Calculated band gap on the k-point mesh and maximum atomic spin moment of crystals of space group Cc

I calculated the band gap on the k-point mesh and maximum atomic spin moment of 15 crystals of space group Cc with r2SCAN, using VASP 6.6.1, and the values are collected below. Before these calculations, the structures were relaxed with PBE+U. A gap below 0.1 eV counts as zero. The mean atomic mass is not a calculated result but follows from the formula.

```
crystal	gap on the k-point mesh (eV)	max. spin moment of an atom (μB)	mean atomic mass (u)
Ba4MnNiO6	1.27	4.24	63.25
Ba3SrNi2O6	1.37	1.54	59.42
Cd2Fe2O5	1.31	4.05	46.28
Sr3MnO4F	1.23	3.53	44.53
BaCoNiF6	1.93	2.77	40.99
CsVS2O6	0.60	1.86	34.40
Li5MnAg3O6	0.52	2.78	33.95
Li2Mn3SnO8	0.88	3.71	30.39
V3Cr2O9	0.26	3.64	28.63
Li2NbMn3O8	1.01	3.72	28.54
Li2ZrMn3O8	0.87	3.71	28.42
MgScV3O8	0.43	1.68	26.93
LiV2O2F3	0.39	1.97	24.73
Na3LiMnO3	0.65	4.29	22.36
Na2Mn2B2O7	0.66	3.73	22.27
```

- Of all entries, BaCoNiF6 shows the largest band gap on the k-point mesh, at 1.93 eV, while the smallest band gap on the k-point mesh belongs to V3Cr2O9, at 0.26 eV.
- Broadly, the band gap on the k-point mesh rises with the mean atomic mass across the table, though not in every case.
- Compared with Na2Mn2B2O7, V3Cr2O9 has a higher mean atomic mass (28.63 u against 22.27 u) and still a band gap on the k-point mesh that is smaller (0.26 eV against 0.66 eV).
- I also see the tendency broken for CsVS2O6 against Li2NbMn3O8. With 34.40 u, CsVS2O6 has a higher mean atomic mass than Li2NbMn3O8 (28.54 u), while its band gap on the k-point mesh (0.60 eV) is smaller than that of Li2NbMn3O8 (1.01 eV).
- The mean atomic mass hardly separates V3Cr2O9 (28.63 u) from Li2NbMn3O8 (28.54 u), but the band gap on the k-point mesh does, at 0.26 eV and 1.01 eV.